The following table summarises calculated substitution energy, maximum atomic spin moment and gap between filled and empty levels for 11 point defects in crystals that contain oxygen, obtained with PBEsol in the unnamed code.

| crystal | crystal structure | defect | substitution energy (eV) | max. spin moment of an atom (μB) | gap between filled and empty levels (eV) |
|---|---|---|---|---|---|
| BaMoO4 | I4_1/a | Ti-doped, cell of 24 atoms | 2.60 | 0.417 | 0.00 |
| Ti2FeCuO6 | R3 | Ta-doped, cell of 40 atoms | 0.39 | 3.540 | 0.00 |
| Ca2Nb2O7 | Fd-3m | Sn-doped, cell of 44 atoms | 4.89 | 0.233 | 0.00 |
| TiO2 | I4_1/amd | Mg-doped, cell of 30 atoms | 6.28 | 0.171 | 0.00 |
| Ni3TeO6 | R3 | N-doped, cell of 40 atoms | 2.75 | 1.556 | 0.02 |
| SrSnO3 | Imma | V-doped, cell of 30 atoms | -1.82 | 0.814 | 0.04 |
| ZrHf2TiO8 | P-42m | Ta-doped, cell of 48 atoms | 2.93 | 0.218 | 0.05 |
| MnHO2 | P2_1/c | N-doped, cell of 32 atoms | 2.70 | 3.035 | 0.09 |
| Sr4SnO6 | R-3c | Bi-doped, cell of 44 atoms | 2.89 | 0.140 | 0.16 |
| Mg2ZnO3 | P2/m | Au-doped, cell of 48 atoms | 4.90 | 0.406 | 0.22 |
| BiFeO3 | R3c | Ga-doped, cell of 40 atoms | -1.26 | 3.606 | 0.82 |

- The maximum atomic spin moment ranges from 0.140 μB for Bi-doped Sr4SnO6 to 3.606 μB for Ga-doped BiFeO3.
- Sorting the crystals by maximum atomic spin moment reveals a general tendency for the substitution energy to be lower where the maximum atomic spin moment is larger.
- The trend does not hold for every pair. For Au-doped Mg2ZnO3 the maximum atomic spin moment is 0.406 μB, larger than the 0.140 μB of Bi-doped Sr4SnO6, but the substitution energy of Au-doped Mg2ZnO3 is 4.90 eV, which is higher than the 2.89 eV found for Bi-doped Sr4SnO6.

All defects considered here are neutral. Their energies are given for atoms exchanged with the pure elements.